Crystals that contain silicon: volume per atom and density

Given: the volume per atom and density of 13 crystals that contain silicon, as calculated with Tersoff in LAMMPS. The mean atomic mass needs no calculation of the crystal. The formula gives it.

```
crystal  structure  volume per atom (Å³)  density (g/cm³)  mean atomic mass (u)
Si2C         P-3m1                 12.78            2.952                  22.7
Si3C          Fmm2                 15.55            2.570                  24.1
Si9C          Imm2                 17.62            2.495                  26.5
Si9Ge        I-4m2                 20.27            2.665                  32.5
Si3Ge           Pm                 20.64            3.155                  39.2
Si2Ge        P-3m1                 20.85            3.419                  42.9
SiGe            Cc                 21.27            3.931                  50.4
SiGe          Ama2                 21.28            3.930                  50.4
SiGe         P-6m2                 21.28            3.929                  50.4
SiGe          R-3m                 21.28            3.929                  50.4
SiGe2        I-4m2                 21.71            4.419                  57.8
Si3Ge         Fmm2                 21.93            2.970                  39.2
SiGe9         Imm2                 22.35            5.066                  68.2
```

As a tendency, the density is higher where the mean atomic mass is higher. Compare Si9C and Si2C: Si9C has the higher mean atomic mass (26.5 u, 22.7 u), but the lower density (2.495 g/cm³, 2.952 g/cm³). Compare the volumes per atom: 17.62 Å³ for Si9C, 12.78 Å³ for Si2C. The extra room taken by each atom explains why Si9C is less dense despite its heavier atoms. Of these, SiGe9 has the highest density (5.066 g/cm³) and Si9C the lowest density (2.495 g/cm³).